Calculations with HSE06 in VASP supplied the electron affinity and minimum direct gap of the 10 films that contain indium shown in the table. The crystal structures were relaxed beforehand with r2SCAN.

| crystal | crystal structure | film | electron affinity (eV) | minimum direct gap (eV) |
|---|---|---|---|---|
| In3As2P(100) | I-4m2 | 6.4 Å | 4.29 | 1.59 |
| InSb(10-10) | wurtzite | 11.9 Å | 3.76 | 1.13 |
| In3Sb2As(010) | Imm2 | 6.8 Å | 4.20 | 1.28 |
| GaInP2(11-20) | P3m1 | 8.0 Å | 3.42 | 2.54 |
| Al2InSb3(100) | I-4m2 | 11.1 Å | 3.96 | 1.59 |
| InCd2CuS4(100) | I-42m | 11.3 Å | 3.75 | 1.98 |
| InAs(110) | zinc blende | 4.3 Å | 3.28 | 2.24 |
| Al2In2P3N(11-20) | P3m1 | 5.8 Å | 4.00 | 2.03 |
| Al4InSb4P(100) | I-4 | 14.4 Å | 4.35 | 1.01 |
| In3SbAs2(100) | I-4m2 | 6.6 Å | 4.25 | 1.28 |

As the minimum direct gap increases, the electron affinity tends to decrease. One departure from the trend concerns In3As2P(100) and InSb(10-10). The minimum direct gap is 1.59 eV for In3As2P(100) and 1.13 eV for InSb(10-10), while the electron affinity is 4.29 eV and 3.76 eV respectively, so the electron affinity of In3As2P(100) is larger.